Here we look at 12 crystals that contain carbon. The table shows their density, volume per atom and density of states near the Fermi level. We calculated these values with r2SCAN, using VASP 6.6.1.

```
crystal      structure  density (g/cm³)  volume per atom (Å³)  DOS within 0.2 eV of the Fermi level (states/eV per atom)
Lu3AlC           Pm-3m            8.857                21.143                                                      0.123
SnGeSiC           P3m1            5.200                18.475                                                      0.036
Zr2Si3Sn2C3       P3m1            5.422                16.544                                                      0.497
TaNb2P2C            Cm            8.288                14.717                                                      0.599
Hf6CN3              Pm           13.365                13.977                                                      0.375
Zr2CN             C2/m            6.878                12.583                                                      0.243
Zr2Hf2C3N         R-3m            9.744                12.557                                                      0.138
Zr4HfCN4           R3m            8.339                12.175                                                      0.315
Nb2CN           P4/nmm            7.994                11.001                                                      0.402
HfTi2MoC4         P2/m            8.091                10.729                                                      0.365
TiTa2VC4        P4/mmm           10.107                10.448                                                      0.392
NbSi3C4           Cmmm            5.074                 9.212                                                      0.191
```

The volume per atom and the density of states near the Fermi level do not follow each other in any clear way. Knowing one does not tell you the other in this table. The density of states near the Fermi level is highest for TaNb2P2C. Its value is 0.599 states/eV per atom. The density of states near the Fermi level is lowest for SnGeSiC. Its value is 0.036 states/eV per atom. Not every crystal here has been made. Some exist only on paper, and calculations of this kind cannot tell us which ones can be.